With PBEsol in GPAW, we calculate the formation energies of 13 crystals that contain bismuth and list them below. The formula fixes the mean atomic mass, so no calculation enters it.

```
crystal	structure	formation energy (eV/atom)	mean atomic mass (u)
MgBi2O6	P-42_1m	-1.229	59.81
Ca3BiN	Pm-3m	-1.100	68.64
Na3Bi	P6_3/mmc	-0.388	69.49
NaBiS2	Cmmm	-0.775	74.02
Ni3Sn2BiSb	Pm	-0.204	106.32
Ga4BiSb3	Cm	-0.077	106.64
In2CuBiSe2	I-4m2	-0.191	110.02
CsKAgBiI4Br2	I-4m2	-1.069	115.63
AuBiS2	R-3m	-0.113	117.52
BaCa2Bi2	Cmc2_1	-0.942	127.09
CuBiTe2	Pnma	-0.095	131.93
CuAu3Bi4	P2/m	-0.033	186.30
Pb5Bi	R32	-0.008	207.50
```

Crystals with a higher mean atomic mass mostly have a higher formation energy as well. BaCa2Bi2 and Ga4BiSb3 break the tendency. The mean atomic mass is higher for BaCa2Bi2 (127.09 u, against 106.64 u), while the formation energy is lower for BaCa2Bi2 (-0.942 eV/atom, against -0.077 eV/atom).

The trend fails for CsKAgBiI4Br2 and Na3Bi too. Here CsKAgBiI4Br2 carries the higher mean atomic mass (115.63 u against 69.49 u), while the formation energy of CsKAgBiI4Br2, -1.069 eV/atom, is lower than the -0.388 eV/atom of Na3Bi. Pb5Bi has the highest formation energy in the table, -0.008 eV/atom, and MgBi2O6 has the lowest formation energy, -1.229 eV/atom.